The transverse speed of sound, elastic constant C33 and elastic constant C11 of crystals of space group R3 that contain oxygen

The table below lists the transverse speed of sound, elastic constant C33 and elastic constant C11 of 17 crystals of space group R3 that contain oxygen, all calculated with PET-OMat-S in UPET.

| crystal | transverse speed of sound (km/s) | C33 (GPa) | C11 (GPa) |
|---|---|---|---|
| ScAlFe2O6 | 4.51 | 285 | 330 |
| AlNi2SbO6 | 4.23 | 316 | 338 |
| LiNbTeO6 | 4.23 | 241 | 216 |
| Ni3SeO6 | 3.76 | 252 | 294 |
| Al2FeBiO6 | 3.65 | 272 | 324 |
| LaAl2BiO6 | 3.59 | 302 | 314 |
| VAl2BiO6 | 3.50 | 260 | 318 |
| LaSc2FeO6 | 3.46 | 190 | 256 |
| BaTiFe2O6 | 3.25 | 222 | 255 |
| VZn2BO6 | 3.22 | 205 | 257 |
| HfZnFe2O6 | 3.16 | 238 | 296 |
| TiFe2PbO6 | 2.88 | 211 | 253 |
| BaHfMn2O6 | 2.84 | 133 | 237 |
| ZrFe2PbO6 | 2.81 | 177 | 246 |
| NaFeSb2O6 | 2.66 | 30 | 161 |
| AlFeBi2O6 | 2.62 | 172 | 244 |
| HfFe2PbO6 | 2.58 | 176 | 247 |

On the whole, a higher transverse speed of sound goes with a higher elastic constant C33 in this table. An exception to the tendency is found in LiNbTeO6 and LaAl2BiO6, where the transverse speed of sound is higher for LiNbTeO6 (4.23 km/s versus 3.59 km/s) while the elastic constant C33 of LiNbTeO6 is lower (241 GPa versus 302 GPa). Taken on their own, the 3 crystals that contain lead give a mean transverse speed of sound of 2.76 km/s, against 3.48 km/s for the rest.